Crystals that contain zirconium: Young's modulus, Debye temperature, volume per atom and elastic constant C11

Below are the Young's modulus, Debye temperature, volume per atom and elastic constant C11 of 9 crystals that contain zirconium. The values come from WC calculations done in SIESTA 5.4.2, not from measurement.

| crystal | Young's modulus (GPa) | elastic Debye temperature (K) | volume per atom (Å³) | C11 (GPa) |
|---|---|---|---|---|
| Ba2ZrPbO6 (P4/mmm) | 207.5 | 450 | 15.33 | 243 |
| Sr2ZrPbO6 (P4/mmm) | 195.9 | 469 | 14.77 | 242 |
| ZrRuTe (half-Heusler) | 170.5 | 334 | 20.77 | 246 |
| BaZrO3 (cubic perovskite) | 250.0 | 541 | 14.71 | 323 |
| ZrZnCu2 (Heusler) | 169.8 | 384 | 14.21 | 198 |
| MgZrN2 (R-3m) | 321.5 | 738 | 11.47 | 434 |
| Li2ZrF6 (P-31m) | 95.4 | 482 | 11.18 | 101 |
| ZrAs (P6_3/mmc) | 182.0 | 394 | 20.08 | 190 |
| Zr2N2O (I4/mmm) | 100.9 | 377 | 17.69 | 188 |

The highest elastic constant C11 belongs to MgZrN2, at 434 GPa. The lowest belongs to Li2ZrF6, at 101 GPa. The elastic constant C11 and the Young's modulus broadly follow each other in this table: where one is higher, the other is mostly higher. Against the tendency, the Young's modulus of ZrRuTe is lower than that of Sr2ZrPbO6 (170.5 GPa against 195.9 GPa), even though ZrRuTe has the higher elastic constant C11 (246 GPa against 242 GPa).